## Calculated density of states near the Fermi level and Fermi velocity of crystals of two elements

Each row of the table is one of 10 crystals of two elements. The columns give the density of states near the Fermi level and Fermi velocity. These are results of PBEsol calculations in FLEUR. The atomic positions and cells had already been relaxed with r2SCAN.

```
crystal           DOS within 0.2 eV of the Fermi level (states/eV per atom)  mean Fermi velocity (×10⁵ m/s)
AlP (WC type)                                                         0.298                           11.77
Cu2Ag (P-3m1)                                                         0.297                           10.96
Ag3Pd (I4/mmm)                                                        0.295                            9.82
LaAl2 (P6/mmm)                                                        0.580                            4.62
CoP (rock salt)                                                       0.948                            4.25
MgZr (R-3m)                                                           0.605                            4.25
NbC (WC type)                                                         0.837                            3.58
NbPt (NiAs type)                                                      1.022                            3.41
NbP (WC type)                                                         0.307                            3.05
ThMn2 (I4/mmm)                                                        1.449                            2.48
```

ThMn2 has the highest density of states near the Fermi level, with 1.449 states/eV per atom. Ag3Pd has the lowest, with 0.295 states/eV per atom. Compare the Fermi velocity with the density of states near the Fermi level. Where the Fermi velocity is higher, the density of states near the Fermi level tends to be lower. The tendency does not hold for CoP and NbP. The Fermi velocity of CoP is 4.25 ×10⁵ m/s, that of NbP is 3.05 ×10⁵ m/s. The density of states near the Fermi level of CoP is 0.948 states/eV per atom, that of NbP is 0.307 states/eV per atom, so it is higher for CoP.